We calculated the densities of 9 crystals that contain lead using r2SCAN as implemented in VASP, and the results are collected in the following table. The mean atomic mass requires no calculation, as it is fixed by the chemical formula.

| crystal | structure | density (g/cm³) | mean atomic mass (u) |
|---|---|---|---|
| Nb6PbS16 | Amm2 | 4.01 | 55.5 |
| CsPbHCO3 | P-6m2 | 5.30 | 57.3 |
| Na2Li4HgPb | P4/mmm | 4.83 | 60.2 |
| VPbNO2 | P4/mmm | 8.72 | 60.8 |
| SrSn2PbO6 | P4/mmm | 7.71 | 62.8 |
| WMoPb2O8 | I-4 | 7.57 | 68.5 |
| HfTiPb2O6 | P4mm | 9.09 | 73.7 |
| Pd4Ge2SnPb | P2_1 | 10.18 | 112.1 |
| Pb3Se2S | P-3m1 | 7.88 | 135.3 |

A higher mean atomic mass is mostly found in crystals whose density is also higher. For VPbNO2 and WMoPb2O8 the tendency does not hold. With 8.72 g/cm³, the density of VPbNO2 is higher than the 7.57 g/cm³ of WMoPb2O8, yet its mean atomic mass, 60.8 u, is lower than 68.5 u. That WMoPb2O8 is less dense than VPbNO2 even though its atoms are heavier is explained by the space they occupy, namely 15.034 Å³ per atom against 11.577 Å³ for VPbNO2. An additional exception appears for HfTiPb2O6 and Pb3Se2S, where the higher density belongs to HfTiPb2O6 (9.09 g/cm³, as opposed to 7.88 g/cm³) even though the mean atomic mass of HfTiPb2O6 is lower (73.7 u compared with 135.3 u). The volume per atom accounts for the order of the densities. With 28.512 Å³ against 13.453 Å³, the atoms of Pb3Se2S occupy more space than those of HfTiPb2O6, which makes Pb3Se2S the less dense crystal despite its heavier atoms. The density is highest for Pd4Ge2SnPb (10.18 g/cm³) and lowest for Nb6PbS16 (4.01 g/cm³).